## Band gap and surface energy calculated for films that contain fluorine

The table below gives the band gap and surface energy of 10 films that contain fluorine. All values were obtained from PBEsol calculations carried out in FLEUR.

```
crystal        crystal structure    film  band gap (eV)  surface energy (J/m²)
KF(001)                rock salt  21.2 Å           5.66                   0.19
TiOF(0001)                  R-3m  17.3 Å           0.00                   0.24
EuF2(111)               fluorite  13.3 Å           0.00                   0.36
BaIF(100)                 P4/nmm  11.5 Å           3.74                   0.36
SrF2(111)               fluorite  16.6 Å           6.56                   0.38
LaH2F(11-20)              P6/mmm   4.1 Å           3.05                   0.52
SrCaF4(11-20)               R-3m   5.9 Å           5.55                   0.61
BaCdAsF(100)              P4/nmm  13.1 Å           0.98                   0.67
MgF2(100)                 rutile  11.6 Å           6.49                   0.74
Ag2F(11-20)            CdI2 type   5.9 Å           0.00                   0.81
```

The data show no consistent trend linking the surface energy to the band gap. SrF2(111) and MgF2(100) have almost the same band gap (6.56 eV and 6.49 eV) but clearly different values of the surface energy (0.38 J/m² and 0.74 J/m²).